Calculated minimum optical phonon frequency and mean nearest-neighbour distance for crystals of two elements

The table lists minimum optical phonon frequency and mean nearest-neighbour distance for 12 crystals of two elements. All values were calculated at the PBE level with GPAW.

| crystal | structure | min. optical phonon at Γ (cm⁻¹) | mean nearest-neighbour distance (Å) |
|---|---|---|---|
| NbAg7 | Im-3m | -55.84 | 2.86 |
| TiTa | Cmmm | -34.91 | 2.84 |
| Ga2Cu | P4/mmm | 40.51 | 2.57 |
| In2S3 | Imm2 | 44.30 | 2.46 |
| SiGe | Pmna | 72.56 | 2.40 |
| ScIn3 | Cu3Au type | 84.41 | 3.20 |
| BiSb | R3m | 88.79 | 3.03 |
| ZrSi | Cmmm | 104.21 | 2.74 |
| LiCd | Fd-3m | 111.08 | 2.91 |
| TaS4 | P4/mcc | 124.67 | 2.29 |
| PdIr | P4/mmm | 150.08 | 2.74 |
| TiRe | Cmmm | 204.66 | 2.66 |

The minimum optical phonon frequency ranges from -55.84 cm⁻¹ for NbAg7 to 204.66 cm⁻¹ for TiRe. Knowing the mean nearest-neighbour distance tells little about the minimum optical phonon frequency here.

In this table, imaginary phonon frequencies are listed as negative numbers. Any such entry shows that the structure is unstable as given.